# Films with (110) faces: band gap, ionisation energy and electron affinity

Calculated with HSE06@PBE in GPAW: band gap, ionisation energy and electron affinity for 20 films with (110) faces. Relaxation of the structures was done earlier, with PBEsol.

| crystal | crystal structure | film | band gap (eV) | ionisation energy (eV) | electron affinity (eV) |
|---|---|---|---|---|---|
| CaSO4(110) | F-43m | 6.0 Å | 6.9 | 8.80 | 1.93 |
| Li3Al3H2F10(110) | – | 9 Å, H at the surface | 7.1 | 8.64 | 1.52 |
| BN(110) | zinc blende | 14.0 Å | 4.0 | 7.60 | 3.62 |
| AlAgSe2(110) | I-42d | 4.2 Å | 3.5 | 6.80 | 3.30 |
| SnSeS(110) | – | 8 Å, S at the surface | 1.5 | 6.35 | 4.87 |
| Cd5Se2S3(110) | – | 10 Å, Se at the surface | 2.2 | 6.27 | 4.03 |
| Cs2RbI3(110) | I4/mmm | 15.1 Å | 4.8 | 6.15 | 1.31 |
| CdGeP2(110) | I-42d | 4.0 Å | 1.9 | 6.05 | 4.13 |
| RbInS2(110) | I-42d | 10.4 Å | 3.1 | 5.89 | 2.77 |
| GaP(110) | zinc blende | 7.7 Å | 1.9 | 5.80 | 3.93 |
| Cd3Te2S(110) | – | 14 Å, S at the surface | 1.5 | 5.76 | 4.22 |
| AlAs(110) | zinc blende | 6.0 Å | 0.9 | 5.75 | 4.87 |
| ZnSe2(110) | Pa-3 | 8.8 Å | 1.8 | 5.73 | 3.94 |
| ZnCdTe2(110) | I-42d | 8.9 Å | 2.4 | 5.68 | 3.31 |
| ZnSnP2(110) | I-42d | 6.0 Å | 0.7 | 5.62 | 4.94 |
| InP(110) | zinc blende | 22.9 Å | 1.6 | 5.56 | 3.99 |
| BPC2(110) | P222_1 | 11.4 Å | 0.8 | 5.20 | 4.41 |
| Si(110) | diamond | 9.6 Å, H-capped | 1.7 | 5.06 | 3.38 |
| SrTe(110) | rock salt | 9.4 Å | 2.5 | 4.69 | 2.19 |
| Li3Sb(110) | Fm-3m | 6.9 Å | 1.1 | 4.41 | 3.26 |

Band gap tends to be larger where ionisation energy is higher. Compare SnSeS(110) and SrTe(110). SnSeS(110) has a higher ionisation energy (6.35 eV vs 4.69 eV), but its band gap is smaller: 1.5 eV vs 2.5 eV. Likewise, AlAs(110) has a higher ionisation energy than Si(110) (5.75 eV vs. 5.06 eV) but a smaller band gap (0.9 eV vs. 1.7 eV). Cd5Se2S3(110) and Cs2RbI3(110) have nearly equal ionisation energy (6.27 eV, 6.15 eV) but clearly different band gap (2.2 eV, 4.8 eV). Ionisation energy is highest for CaSO4(110) (8.80 eV) and lowest for Li3Sb(110) (4.41 eV). Crystals that contain aluminium (3 of them) average 7.06 eV in ionisation energy. The others average 5.92 eV.